Collected here are the minimum direct gap and effective hole mass of 6 crystals with the wurtzite structure, as obtained from r2SCAN calculations in VASP. The crystal structures had been relaxed beforehand with PBEsol. Derived from the formula alone, the mean atomic mass is not a calculated result.

| crystal | minimum direct gap (eV) | hole mass (mₑ) | mean atomic mass (u) |
|---|---|---|---|
| MgO | 4.14 | 1.08 | 20.2 |
| AlN | 4.85 | 0.70 | 20.5 |
| ZnO | 1.24 | 0.56 | 40.7 |
| ZnS | 2.89 | 0.48 | 48.7 |
| MgSe | 3.35 | 0.56 | 51.6 |
| ZnSe | 2.01 | 0.34 | 72.2 |

In most cases, a crystal with a larger minimum direct gap also has a larger effective hole mass. Compared with ZnO, ZnS has the larger minimum direct gap (2.89 eV against 1.24 eV). Even so, its effective hole mass is smaller: 0.48 mₑ against 0.56 mₑ. The minimum direct gap shows no steady trend through ZnO 1.24 eV, ZnS 2.89 eV, ZnSe 2.01 eV, where a single element descends its group.